Calculated band gaps for a set of crystals that contain tellurium

This table gives calculated values of the band gaps for 8 crystals that contain tellurium. The calculations used HSE06@PBE and were carried out in GPAW. The atomic positions and cell shapes were taken from earlier relaxations carried out with rVV10. Unlike the other quantities, the mean atomic mass is determined by the formula alone and was not calculated.

```json
[
  {"crystal": "Ge2Sn2TeSe2S", "structure": "Pm", "band gap (eV)": 0.8, "mean atomic mass (u)": 87.5},
  {"crystal": "Ge3SnTe2Se2", "structure": "Pm", "band gap (eV)": 0.9, "mean atomic mass (u)": 93.7},
  {"crystal": "SiPbTeC", "structure": "R3m", "band gap (eV)": 0.6, "mean atomic mass (u)": 93.7},
  {"crystal": "YGe2SbTe5", "structure": "P3m1", "band gap (eV)": 0.8, "mean atomic mass (u)": 110.4},
  {"crystal": "ZnPbTeSe", "structure": "R3m", "band gap (eV)": 1.1, "mean atomic mass (u)": 119.8},
  {"crystal": "WMoTe4", "structure": "Pmma", "band gap (eV)": 1.1, "mean atomic mass (u)": 131.7},
  {"crystal": "ZnPbTe2", "structure": "P6_3mc", "band gap (eV)": 0.9, "mean atomic mass (u)": 131.9},
  {"crystal": "Pb4TeSeSO", "structure": "Pm", "band gap (eV)": 1.3, "mean atomic mass (u)": 135.4}
]
```

The largest band gap in the table belongs to Pb4TeSeSO, with 1.3 eV. The smallest band gap is that of SiPbTeC, with 0.6 eV. A higher mean atomic mass is, for the most part, accompanied by a larger band gap. A counterexample is provided by ZnPbTe2 and ZnPbTeSe. With a mean atomic mass of 131.9 u, ZnPbTe2 exceeds the 119.8 u of ZnPbTeSe in this respect, yet its band gap is smaller: 0.9 eV, as opposed to 1.1 eV for ZnPbTeSe.